Here are calculated band gaps for 14 crystals that contain lanthanum. The calculations were done with r2SCAN0 in the unnamed plane-wave code. I used structures that had already been relaxed with PBEsol. Mean atomic masses are not from the calculations but from the formulas.

| crystal | band gap (eV) | mean atomic mass (u) |
|---|---|---|
| LaAl2BiO6 (P4_2/mcm) | 5.3 | 49.78 |
| La2SnPbO6 (R-3) | 4.3 | 69.97 |
| LaAl2BiO6 (I-42m) | 4.8 | 49.78 |
| LaAl2BiO6 (P4/nbm) | 5.2 | 49.78 |
| La2TiPbO6 (R-3) | 4.0 | 62.89 |
| La2ZrPbO6 (R-3) | 4.4 | 67.22 |
| La3Sb5O12 (I-43m) | 5.2 | 60.88 |
| La2HfPbO6 (R-3) | 4.3 | 75.95 |
| LaAlO3 (R-3c) | 6.7 | 42.78 |
| LaLuZr2O7 (Imma) | 5.7 | 55.30 |
| Li3LaBi2 (P-3m1) | 1.1 | 96.28 |
| La2ScAlO6 (R-3) | 7.4 | 44.58 |
| LaSO (Cmce) | 3.4 | 62.32 |
| LaScO3 (R-3c) | 7.0 | 46.37 |

On the whole, mean atomic mass falls as band gap rises in this table, with some exceptions. La2SnPbO6 does not fit the trend. Compared with LaSO, its band gap is larger (4.3 eV against 3.4 eV), while its mean atomic mass is higher (69.97 u against 62.32 u). La2TiPbO6 4.0 eV, La2ZrPbO6 4.4 eV, La2HfPbO6 4.3 eV: here the band gap shows no steady trend down the group. Of the entries, 5 contain aluminium. Their mean band gap is 5.9 eV, while the other crystals come to 4.4 eV.